### Crystals of the CsCl type: density, elastic constant C12 and elastic constant C11

This section looks at 10 crystals of the CsCl type. For each of them, the density, elastic constant C12 and elastic constant C11 were calculated with CHGNet 0.3.0, using the chgnet package.

| crystal | density (g/cm³) | C12 (GPa) | C11 (GPa) |
|---|---|---|---|
| LiPb | 7.88 | 31.0 | 33.10 |
| MgSc | 2.51 | 29.4 | 36.93 |
| LuMg | 6.37 | 54.1 | 55.63 |
| ScGa | 5.07 | 70.1 | 68.90 |
| NiSn | 8.96 | 74.2 | 81.59 |
| AlPt | 12.50 | 187.4 | 168.15 |
| AlRh | 7.95 | 126.2 | 188.29 |
| AlCo | 6.14 | 142.5 | 225.39 |
| AlIr | 13.26 | 194.9 | 282.22 |
| RuGe | 10.17 | 238.2 | 284.65 |

Among these crystals, the density is highest for AlIr (13.26 g/cm³) and lowest for MgSc (2.51 g/cm³). On the whole, the elastic constant C12 tends to be higher where the density is higher. LiPb and ScGa go against this tendency. LiPb has the higher density of the two (7.88 g/cm³ against 5.07 g/cm³), but its elastic constant C12 (31.0 GPa) is lower than that of ScGa (70.1 GPa). For AlCo 6.14 g/cm³, AlRh 7.95 g/cm³, AlIr 13.26 g/cm³, where only one element is replaced by the next one down its group, the density goes up with each step.